Table of change in volume per atom, density of states near the Fermi level and distance to the site's neighbours for point defects in crystals that contain tantalum

The following table gives the change in volume per atom, density of states near the Fermi level and distance to the site's neighbours for 20 point defects in crystals that contain tantalum. The values are results of PBE calculations run in VASP.

| crystal | crystal structure | defect | change in volume (%) | DOS within 0.4 eV of the Fermi level (states/eV per atom) | mean distance to neighbours (Å) |
|---|---|---|---|---|---|
| TiTaSi2C4 | P3m1 | 25% Al | 2.18 | 0.3 | 2.007 |
| Ta2NbN3 | P-6 | 25% Zr | 1.61 | 0.1 | 2.129 |
| TaMo2N3 | Pmm2 | 12.5% Nb | -0.05 | 0.4 | 2.211 |
| TiTa7C8 | Pmmm | 14.3% W | -0.88 | 0.3 | 2.220 |
| Ta4NbC5 | R-3m | 8.33% W | -0.46 | 0.3 | 2.229 |
| TiTa2NbC4 | P2/m | 12.5% Hf | 0.68 | 0.3 | 2.255 |
| TaNbC | P3m1 | 25% Hf | 1.64 | 0.4 | 2.265 |
| TaNbC2 | P-6m2 | S-doped, cell of 32 atoms | 2.59 | 0.4 | 2.357 |
| TiTaNbN3 | P-6m2 | 16.7% Bi | 3.48 | 0.4 | 2.403 |
| TaAs | WC type | 5.56% C, +1.5% biaxial strain in the (0001) plane | -1.14 | 0.3 | 2.424 |
| TaNbCN | P3m1 | Pb-doped, cell of 36 atoms | 2.72 | 0.4 | 2.449 |
| TaWN2 | P-6m2 | 25% O | 15.41 | 0.3 | 2.458 |
| TaNb5N6 | R32 | 20% Bi | 7.56 | 0.3 | 2.478 |
| ScTaB4 | Pmmm | Zr-doped, cell of 24 atoms | 0.71 | 0.1 | 2.492 |
| TaP | WC type | Hf-doped, −1.2% biaxial strain in the (0001) plane, cell of 36 atoms | 0.36 | 0.2 | 2.570 |
| TaCo2Ru | P4/mmm | 25% Pd | 0.46 | 1.1 | 2.662 |
| Ti3TaSi8 | Amm2 | 6.25% Sb | 3.45 | 0.4 | 2.726 |
| TaFeNiPt | P4mm | 12.5% Pd | -0.04 | 0.9 | 2.776 |
| TiTaNbAl9 | Fmm2 | 11.1% In | 3.54 | 0.3 | 2.888 |
| HfTaSi | Fmmm | Sn-doped, cell of 36 atoms | 0.87 | 0.5 | 3.147 |

- The largest change in volume per atom in the table belongs to TaWN2 with 25% O (15.41 %), whereas the smallest change in volume per atom is found for TaAs with 5.56% C (-1.14 %).
- The change in volume per atom and the distance to the site's neighbours do not appear to be related in any systematic way for these crystals.
- With a change in volume per atom of 3.48 %, TiTaNbN3 with 16.7% Bi is nearly matched by TiTaNbAl9 with 11.1% In (3.54 %) in this respect, yet the distance to the site's neighbours differs markedly, being 2.403 Å for TiTaNbN3 with 16.7% Bi and 2.888 Å for TiTaNbAl9 with 11.1% In.
- Averaged over the 6 crystals that contain nitrogen, the change in volume per atom is 5.12 %. The average for the other crystals is 1.00 %.